## Volume per atom, minimum direct gap and lattice parameter c calculated for crystals of space group Pnma that contain oxygen

I calculated the volume per atom, minimum direct gap and lattice parameter c of 6 crystals of space group Pnma that contain oxygen with r2SCAN, using the unnamed code, and collected the results in the following table.

```json
[
  {"crystal": "GaHO2", "volume per atom (Å³)": 8.20, "minimum direct gap (eV)": 4.381, "c (Å)": 4.514},
  {"crystal": "SO3", "volume per atom (Å³)": 11.49, "minimum direct gap (eV)": 1.412, "c (Å)": 5.613},
  {"crystal": "TeO3", "volume per atom (Å³)": 11.80, "minimum direct gap (eV)": 1.924, "c (Å)": 5.006},
  {"crystal": "MoO3", "volume per atom (Å³)": 12.84, "minimum direct gap (eV)": 0.351, "c (Å)": 5.201},
  {"crystal": "WO3", "volume per atom (Å³)": 13.05, "minimum direct gap (eV)": 1.305, "c (Å)": 5.243},
  {"crystal": "SrSnO3", "volume per atom (Å³)": 13.26, "minimum direct gap (eV)": 2.671, "c (Å)": 5.721}
]
```

Crystals with a larger lattice parameter c tended to have a larger volume per atom as well. The trend was broken by SO3 and MoO3: although the lattice parameter c of SO3 (5.613 Å) was larger than that of MoO3 (5.201 Å), its volume per atom (11.49 Å³) was smaller than that of MoO3 (12.84 Å³). The largest lattice parameter c in the table was found for SrSnO3, at 5.721 Å, while the smallest lattice parameter c was that of GaHO2, at 4.514 Å.